# The change in volume per atom and maximum gap near the Fermi level of point defects in crystals that contain magnesium from calculation

For 15 point defects in crystals that contain magnesium I computed the change in volume per atom and maximum gap near the Fermi level with PBEsol. The calculations were carried out in VASP 6.6.1, and the table summarizes the results.

```
crystal      crystal structure                      defect  change in volume (%)  max. gap near the Fermi level (eV)
Mg3Ag2Te4                P-43m  Sb-doped, cell of 36 atoms                  −0.2                               0.660
MgCd5TeSe5                  Cm  Sb-doped, cell of 36 atoms                   1.7                               0.865
Mg3Zn4Se4S3               Imm2                       25% P                  −2.0                               1.472
Mg3ZnSn2O8                R-3m  Al-doped, cell of 28 atoms                  −3.2                               1.534
Lu2MgS4                 spinel  Ag-doped, cell of 28 atoms                  −0.1                               1.602
Mg3ZnO4                     Cm                     6.25% F                   2.2                               1.881
Mg4HfN4                  P-43m   O-doped, cell of 36 atoms                   0.6                               2.105
MgS                   wurtzite                    2.78% As                   0.6                               2.176
Mg3ZnSi4N8                  P1                     12.5% O                   2.7                               2.435
Mg6TeSeS4                   P3                    16.7% Ag                   0.2                               2.483
Mg5ZnO6                   C2/m  In-doped, cell of 24 atoms                   5.6                               2.613
MgZnSi2O6                   R3  Sb-doped, cell of 40 atoms                   6.5                               2.792
Mg4ZnO5                   C2/m                     6.67% F                   2.9                               2.937
MgZnAl4O8                F-43m  Sn-doped, cell of 28 atoms                   5.4                               2.996
MgTa2O6               P4_2/mnm                      25% Zr                   2.6                               3.292
```

At 6.5 %, the change in volume per atom of Sb-doped MgZnSi2O6 is the largest in the table. The smallest change in volume per atom, −3.2 %, belongs to Al-doped Mg3ZnSn2O8. I observe a general tendency for the maximum gap near the Fermi level to be larger in crystals whose change in volume per atom is larger, with some exceptions. This does not hold for Mg3ZnO4 with 6.25% F and Mg6TeSeS4 with 16.7% Ag. Although Mg3ZnO4 with 6.25% F has the larger change in volume per atom (2.2 % against 0.2 %), its maximum gap near the Fermi level (1.881 eV) is smaller than that of Mg6TeSeS4 with 16.7% Ag (2.483 eV). Of the crystals in the table, 4 contain sulfur. Their change in volume per atom averages −0.3 %, against 2.4 % for all others.